### Computed density, lattice parameter c, volume per atom and formation energy for crystals of space group P-31c

Below are calculated density, lattice parameter c, volume per atom and formation energy for 9 crystals of space group P-31c. The values come from SevenNet-0 calculations run in SevenNet.

| crystal | density (g/cm³) | c (Å) | volume per atom (Å³) | formation energy (eV/atom) |
|---|---|---|---|---|
| Sn6O | 7.352 | 11.1352 | 23.499 | -0.19 |
| Cu5HgSbO6 | 7.457 | 11.5822 | 12.609 | -0.64 |
| SrLiAlF6 | 3.274 | 10.3574 | 13.274 | -3.56 |
| CaLiAlF6 | 2.867 | 9.7518 | 12.098 | -3.56 |
| Ge6O | 6.173 | 9.8018 | 17.360 | 0.08 |
| LiZnAlF6 | 3.755 | 8.8778 | 10.481 | -2.98 |
| LiMgAlF6 | 3.100 | 8.8576 | 10.251 | -3.40 |
| Ag5HgSbO6 | 8.094 | 12.5921 | 15.114 | -0.52 |
| Au5HgSbO6 | 11.660 | 12.4087 | 15.371 | -0.33 |

Across the table, lattice parameter c and density largely rise together. SrLiAlF6 has a larger lattice parameter c than Ge6O, 10.3574 Å against 9.8018 Å, but a lower density, 3.274 g/cm³ against 6.173 g/cm³. This runs against the trend. Cu5HgSbO6 11.5822 Å, Ag5HgSbO6 12.5921 Å, Au5HgSbO6 12.4087 Å: with one element moving down its group, the lattice parameter c goes up at some steps and down at others.